Data set of films that contain cobalt with ionisation energy, electron affinity and maximum atomic spin moment

Each row holds one of 10 films that contain cobalt, together with its ionisation energy, electron affinity and maximum atomic spin moment. The values come from PBE calculations run in VASP 6.6.1.

| crystal | crystal structure | film | ionisation energy (eV) | electron affinity (eV) | max. spin moment of an atom (μB) |
|---|---|---|---|---|---|
| SrCo2SeC(100) | I4mm | 7.2 Å | 3.768 | 3.639 | 0.000 |
| MgCoO2(100) | Pmn2_1 | 8.2 Å | 3.784 | 3.767 | 2.524 |
| SrCo2As2(101) | I4/mmm | 3.8 Å | 4.367 | 4.314 | 0.876 |
| Na2FeCoF6(110) | C2/m | 8.9 Å | 4.422 | 4.378 | 3.731 |
| Cs3CoF6(110) | Fm-3m | 6.8 Å | 4.574 | 4.238 | 3.090 |
| CoMoSi(110) | half-Heusler | 7.8 Å | 4.736 | 4.696 | 0.000 |
| CoSe2(001) | Pa-3 | 5.8 Å | 4.893 | 4.558 | 0.890 |
| CoCu2O3(100) | Pmmn | 3.8 Å | 5.880 | 5.692 | 2.024 |
| LiCoF4(010) | P2_1/c | 7.2 Å | 7.625 | 7.493 | 3.000 |
| CoF3(10-10) | R-3c | 4.4 Å | 8.298 | 8.160 | 2.969 |

At the top end of the ionisation energy range stands CoF3(10-10) with 8.298 eV. The bottom end is SrCo2SeC(100) with 3.768 eV. Across the table, a larger electron affinity is mostly found in crystals whose ionisation energy is higher. Not every pair follows this. Cs3CoF6(110) has a higher ionisation energy than SrCo2As2(101), 4.574 eV against 4.367 eV, yet its electron affinity is smaller: 4.238 eV against 4.314 eV. For the crystals that contain fluorine, 4 in number, the mean ionisation energy is 6.230 eV. The rest come to 4.571 eV.